## A table of Poisson's ratio and basal-plane Drude plasma energy for crystals of space group P4/mmm

We calculated the Poisson's ratio and basal-plane Drude plasma energy for 7 crystals of space group P4/mmm, using PBE in VASP 6.6.1, and collected the results in the table that follows.

```json
[
  {"crystal": "TaNb", "Poisson's ratio": 0.386, "basal-plane Drude plasma energy (eV)": 8.1},
  {"crystal": "AgPd", "Poisson's ratio": 0.359, "basal-plane Drude plasma energy (eV)": 6.8},
  {"crystal": "TiNbRu2", "Poisson's ratio": 0.332, "basal-plane Drude plasma energy (eV)": 5.0},
  {"crystal": "FeNi", "Poisson's ratio": 0.294, "basal-plane Drude plasma energy (eV)": 6.4},
  {"crystal": "AlCo2Mo", "Poisson's ratio": 0.251, "basal-plane Drude plasma energy (eV)": 4.7},
  {"crystal": "PdPt", "Poisson's ratio": 0.374, "basal-plane Drude plasma energy (eV)": 7.5},
  {"crystal": "In3Au", "Poisson's ratio": 0.430, "basal-plane Drude plasma energy (eV)": 8.3}
]
```

- Of all the crystals here, the Poisson's ratio is highest for In3Au (0.430) and lowest for AlCo2Mo (0.251).
- The Poisson's ratio and the basal-plane Drude plasma energy go the same way on the whole, in that the higher the one, the higher the other, as a rule rather than without fail.
- An exception is TiNbRu2: its Poisson's ratio is higher than that of FeNi (0.332 against 0.294), yet its basal-plane Drude plasma energy is lower (5.0 eV against 6.4 eV).